## Calculated volume per atom and density of crystals that contain rhodium

Here we compare volume per atom and density for 20 crystals that contain rhodium. The values come from calculations with PET-OMAD-S, run in UPET 0.3.1. A note on the mass column. No calculation is needed for it. It comes from the chemical formula alone.

```
crystal         structure  volume per atom (Å³)  density (g/cm³)  mean atomic mass (u)
RhIr3                C2/m                13.900             20.3                 169.9
Pt3Rh          Cu3Au type                14.609             19.6                 172.0
Pt3Rh                Cmmm                14.619             19.5                 172.0
Pt3Rh5             I4/mmm                14.013             16.3                 137.5
Pd2RhIr              C2/m                14.083             15.0                 127.0
HfRh            CsCl type                16.878             13.8                 140.7
RhRu                 R-3m                13.399             12.6                 102.0
RhRu3          Cu3Au type                13.375             12.6                 101.5
PdRh3          Cu3Au type                13.733             12.5                 103.8
Rh3Mo            P6_3/mmc                13.767             12.2                 101.2
TiTaCo2Rh2Ru2        Pmmm                13.116             11.9                  94.3
VRh6Sb             P4/mmm                14.041             11.7                  98.8
Al2PtRh            P4/mmm                13.701             10.7                  88.0
TiRh               P4/mmm                14.399              8.7                  75.4
Be2AlRh3            P-3m1                11.409              8.6                  59.0
LiTiRh2           Heusler                13.018              8.3                  65.2
RhTe             wurtzite                23.396              8.2                 115.3
Ti2Zn5Rh           I4/mmm                14.188              7.7                  65.7
RhS2                 Pa-3                15.147              6.1                  55.7
K2NaRhF6            Fm-3m                14.631              3.6                  31.8
```

In this set, RhTe has the largest volume per atom: 23.396 Å³. Be2AlRh3 lies at the other end, with 11.409 Å³. Now compare volume per atom and mean atomic mass. In this table there is no clear relation between them. RhIr3 and PdRh3 have nearly equal volume per atom, 13.900 Å³ and 13.733 Å³. Yet for RhIr3 the mean atomic mass is 169.9 u, and for PdRh3 it is 103.8 u.